## Calculated net spin moment per atom and density of states near the Fermi level of crystals of three elements

With r2SCAN in Quantum ESPRESSO 7.5, the net spin moment per atom and density of states near the Fermi level were calculated for 17 crystals of three elements. The table collects the results. All structures were first relaxed with PBEsol, and these relaxed structures were used here.

```
crystal           net moment per atom (μB)  DOS within 0.2 eV of the Fermi level (states/eV per atom)
MnCoB2 (Pmn2_1)                      0.550                                                       0.34
CoNi3B2 (Fmm2)                       0.261                                                       0.53
SrCo2P2 (I4/mmm)                     0.198                                                       0.51
MnFeNi6 (P4/mmm)                     1.333                                                       0.49
Fe6CoPt (P4/mmm)                     2.455                                                       0.37
FeNiB2 (Amm2)                        0.391                                                       0.29
TiVN2 (P-3m1)                        0.375                                                       0.34
MnNi6Pt (P4/mmm)                     1.043                                                       1.05
Co2NiIr (P4/mmm)                     1.409                                                       0.74
AlFe3C (Pm-3m)                       1.216                                                       0.65
CoNiCu (Cm)                          0.828                                                       0.91
MnCoP (P-62m)                        1.072                                                       0.39
Mn2CoO3 (P-3m1)                      2.044                                                       0.72
Fe2CoRh (P4/mmm)                     2.316                                                       0.47
Mn3NiP (P4/mmm)                      2.244                                                       0.51
Co2NiPt (P4/mmm)                     1.297                                                       0.78
FeNi3B2 (Fmm2)                       0.504                                                       0.58
```

At the top end of the net spin moment per atom range stands Fe6CoPt with 2.455 μB. The bottom end is SrCo2P2 with 0.198 μB. No clear connection between density of states near the Fermi level and net spin moment per atom can be seen in these data.